For 13 crystals of space group I-42d we calculated the Debye temperature, shear modulus, elastic constant C33 and lattice parameter c with r2SCAN, running GPAW 26.7.0, and the results are summarised below.

```
crystal,elastic Debye temperature (K),shear modulus (GPa),C33 (GPa),c (Å)
ZnSiP2,521.0,60.4,149.2,10.472
MgSiP2,490.2,37.5,88.3,10.202
ZnGeP2,444.6,55.6,137.0,10.735
MgGeP2,405.1,35.0,86.8,10.627
CdGeP2,344.0,39.1,101.5,10.846
Ga2GeSe,304.8,35.6,97.4,11.591
CdSnP2,291.5,31.9,91.2,11.588
CdGeAs2,269.3,31.2,82.0,11.301
ZnCdTe2,194.2,19.4,59.9,12.534
CdSnSb2,192.9,20.3,59.9,12.952
GaAuTe2,184.7,21.4,70.0,12.260
SnS2,166.7,8.4,30.8,9.946
AgInTe2,161.7,14.3,53.4,12.806
```

The elastic constant C33 generally follows the shear modulus: where one is higher, the other is usually higher. Not every pair fits. MgSiP2 has a shear modulus of 37.5 GPa and Ga2GeSe one of 35.6 GPa, yet the elastic constant C33 of MgSiP2 (88.3 GPa) is lower than that of Ga2GeSe (97.4 GPa). The shear modulus ranges from 8.4 GPa for SnS2 to 60.4 GPa for ZnSiP2.